Here are 14 crystals of space group P4/mmm with their elastic constant C13, Young's modulus, elastic constant C12 and mean nearest-neighbour distance. Every value comes from a MACE-MPA-0 calculation run in MACE.

```
crystal     C13 (GPa)  Young's modulus (GPa)  C12 (GPa)  mean nearest-neighbour distance (Å)
CrMoC2            215                    311      268.1                                2.111
TaAlIr2           193                    324      161.1                                2.656
InAgPt6           160                    149      155.7                                2.835
ZrTaSi2            11                    189      148.5                                2.614
TiFePd6           136                    208      141.9                                2.769
MnCoPd6           124                    162      126.8                                2.750
La2MnAlO6         128                    229      121.6                                2.075
Ti2MnCo           110                    194      105.7                                2.558
SrPbO2             54                    104       55.4                                2.596
RbMg4As2P           8                     36       16.5                                2.780
Na6IClO2           15                     52       16.4                                2.526
Ge3SnTeSe3         12                     71       12.2                                2.920
CsGeI2Br           10                     29        7.7                                3.165
WTeO6              13                    273        7.4                                1.919
```

Crystals with a higher elastic constant C12 tend to have a higher elastic constant C13 as well, though not in every case. The trend does not hold for ZrTaSi2 and Ti2MnCo. With 148.5 GPa against 105.7 GPa, ZrTaSi2 is the one whose elastic constant C12 is higher, but its elastic constant C13 is lower (11 GPa against 110 GPa). Of all the crystals here, CrMoC2 has the highest elastic constant C13 (215 GPa) and RbMg4As2P the lowest (8 GPa).

One caution applies here. Whether every one of these crystals can be made is not something such calculations reveal, and some are known only on paper.